# Calculation record: shear modulus, elastic constant C12 and lattice parameter a of crystals with the cubic perovskite structure

Calculations with PBE in Quantum ESPRESSO gave the shear modulus, elastic constant C12 and lattice parameter a of 11 crystals with the cubic perovskite structure, which the table reports.

```
crystal,shear modulus (GPa),C12 (GPa),a (Å)
SrMnO3,101,104.88,3.841
CsSrF3,20,17.19,4.820
TiGeO3,83,117.08,3.878
TlPbI3,5,4.35,6.337
SrZrO3,90,74.24,4.175
BaMoO3,89,116.92,4.066
CsCdF3,24,33.63,4.549
CaTiO3,105,97.15,3.882
SrPbO3,57,47.97,4.284
RbMnF3,28,41.56,4.300
CsPbCl3,9,8.10,5.725
```

Ordering the crystals by lattice parameter a shows that the elastic constant C12 is generally lower where the lattice parameter a is larger. The tendency does not hold for TiGeO3 compared with SrMnO3. Although the lattice parameter a of TiGeO3 is larger, at 3.878 Å against 3.841 Å, its elastic constant C12 of 117.08 GPa is higher than the 104.88 GPa of SrMnO3. The mean elastic constant C12 is 93.04 GPa among the 6 crystals that contain oxygen and 20.97 GPa among the others.